**Computed band gaps for crystals that contain scandium**

This table covers 12 crystals that contain scandium. Its columns give the band gaps, computed with vdW-DF2 using SIESTA. All structures had already been relaxed with r2SCAN. The values here were calculated on those structures. The mean atomic mass is not a calculated result. It follows directly from the formula.

| crystal | structure | mean atomic mass (u) | band gap (eV) |
|---|---|---|---|
| La4LuSc3O12 | P-1 | 52.87 | 3.85 |
| La2ScAlO6 | P4/mmm | 44.58 | 3.11 |
| Sc4AlIn2N7 | I4mm | 38.18 | 0.32 |
| Sc2FeGe2Sn4 | I4/mmm | 85.10 | 0.00 |
| Sc2Al4FeGe2 | I4/mmm | 44.33 | 0.00 |
| Sc2Zn4FeGe2 | I4/mmm | 61.39 | 0.00 |
| La2ScAlSe6 | P4/mmm | 82.36 | 0.72 |
| LuSc2AlO6 | P-6m2 | 38.79 | 3.57 |
| Sc4In2BN7 | I4mm | 37.02 | 0.00 |
| La2ScAlS6 | P4/mmm | 54.21 | 1.14 |
| Y2ScAu3O6 | C2/m | 75.81 | 2.57 |
| Sc2Ir | I4/mcm | 94.04 | 0.00 |

For these crystals, the band gap and the mean atomic mass show no clear link.